For 12 crystals of space group P-6m2 I calculated the maximum zone-centre phonon frequency without LO shift and minimum direct gap with PBE, running the calculations in Quantum ESPRESSO 7.5. The table lists the results.

```
crystal	max. phonon at Γ, no LO shift (cm⁻¹)	minimum direct gap (eV)
Sc2BeP2S	907.49	1.12
Sc2BeP2Se	898.43	1.32
Sc2BeP2Te	889.81	1.30
YBe2N2Cl	800.85	1.63
ScGaIn2O6	620.27	1.81
LiInO2	600.44	0.85
Y2Te2S	319.47	1.51
Y2MgSe4	291.47	1.64
Y2Te2Se	245.67	1.40
Y2MgTe4	239.23	1.07
Tl3BrF2	206.58	2.07
Ag3I2Br	105.04	0.84
```

I find the largest minimum direct gap for Tl3BrF2 (2.07 eV) and the smallest minimum direct gap for Ag3I2Br (0.84 eV). Knowing the maximum zone-centre phonon frequency without LO shift of a crystal in this table tells little about its minimum direct gap. The minimum direct gap goes up and down along Sc2BeP2S 1.12 eV, Sc2BeP2Se 1.32 eV, Sc2BeP2Te 1.30 eV, although only one element changes, down a group.